The densities of 19 crystals that contain oxygen were calculated with rSCAN in GPAW, and the results are collected in the following table. Unlike the other columns, the mean atomic mass needs no calculation of this kind, since it follows from the formula.

```
crystal             density (g/cm³)  mean atomic mass (u)
Sr3PbO (Pm-3m)                5.836                 97.21
LuTaO4 (P-4m2)               10.455                 69.99
CdO (rock salt)               8.208                 64.20
Ba2ZrHfO6 (P4/mmm)            7.241                 64.04
Ba2MgWO6 (Fm-3m)              7.180                 57.88
Sc6In2O (Fm-3m)               4.748                 57.26
ScTaO4 (P-4m2)                7.657                 48.32
GaInCu2O4 (P-3m1)             6.349                 46.95
GaInO3 (P6_3/mmc)             6.649                 46.51
LaYGa2O6 (R32)                6.683                 46.33
AlInCu2O4 (P-3m1)             5.878                 41.61
YGaO3 (P6_3/mmc)              5.534                 41.33
CuO (zinc blende)             5.897                 39.77
LuAl2GaO6 (Cm)                5.856                 39.47
BaZrAl2O6 (I-42m)             5.834                 37.85
KNbO3 (R3m)                   4.620                 36.00
MgO (wurtzite)                2.846                 20.15
MgO (P4_2/mnm)                2.716                 20.15
NaLi7O4 (P-43m)               2.096                 11.30
```

As a rule, though not without exceptions, a higher mean atomic mass goes together with a higher density in this table. One exception is Sr3PbO compared with ScTaO4. Its mean atomic mass of 97.21 u exceeds the 48.32 u of ScTaO4, while its density of 5.836 g/cm³ is lower than the 7.657 g/cm³ of ScTaO4.

The heavier atoms of Sr3PbO would by themselves raise its density, yet Sr3PbO is still less dense than ScTaO4. What makes the difference is that each of its atoms takes up more room, 27.7 Å³ against 10.5 Å³, and since density is mean atomic mass divided by volume per atom, this is enough to reverse the order. A second exception appears when Sc6In2O is compared with CuO. Sc6In2O has the higher mean atomic mass (57.26 u against 39.77 u), yet its density of 4.748 g/cm³ is lower than the 5.897 g/cm³ found for CuO. Although the atoms of Sc6In2O are heavier, it is the less dense of the two, because those atoms take up more room: the volume per atom is 20.0 Å³ for Sc6In2O, against 11.2 Å³ for CuO. Since density is mean atomic mass divided by volume per atom, the larger volume outweighs the larger mass. Taking the 3 crystals that contain magnesium as one group, we find a mean density of 4.247 g/cm³, and for all other crystals 6.221 g/cm³.